For 13 point defects in crystals that contain germanium, the maximum gap near the Fermi level and maximum shift of a host atom were calculated with r2SCAN, using GPAW, and are collected in the following table.

```
crystal   crystal structure                                              defect  max. gap near the Fermi level (eV)  max. shift of a host atom (Å)
SiGe            zinc blende                 Si-on-Ge antisite, cell of 54 atoms                                0.78                          0.033
SiGe2                Pmn2_1  Si-on-Ge antisite (next to 4 Ge), cell of 24 atoms                                0.84                          0.038
GeO2                  I-42d                   He interstitial, cell of 25 atoms                                4.51                          0.049
Ge                 P6_3/mmc                   Li interstitial, cell of 33 atoms                                0.24                          0.061
GeC             zinc blende                   Li interstitial, cell of 33 atoms                                1.83                          0.080
Si3Ge5                P-43m         Ge vacancy (next to 4 Ge), cell of 31 atoms                                0.27                          0.133
Si5GeSn2              P-42m                 Sn-on-Ge antisite, cell of 32 atoms                                0.59                          0.138
Mg8SiGe3              Pm-3m                        Mg vacancy, cell of 23 atoms                                0.48                          0.141
Si3GeO8                  C2   Ge-on-Si antisite (site 1 of 2), cell of 24 atoms                                5.14                          0.151
Ti3GeO8                  Cm           O vacancy (site 6 of 8), cell of 35 atoms                                3.25                          0.253
MgGeCS                 Pmm2                        Ge vacancy, cell of 31 atoms                                0.29                          0.326
SiGeSnN4               Imma                        Sn vacancy, cell of 27 atoms                                0.49                          0.504
SiGe3O8                Immm           O vacancy (site 2 of 3), cell of 35 atoms                                3.01                          0.642
```

Of all crystals listed, the O vacancy in SiGe3O8 has the largest maximum shift of a host atom, at 0.642 Å, and the Si-on-Ge antisite in SiGe the smallest, at 0.033 Å. No clear relation between the maximum gap near the Fermi level and the maximum shift of a host atom can be seen in this table.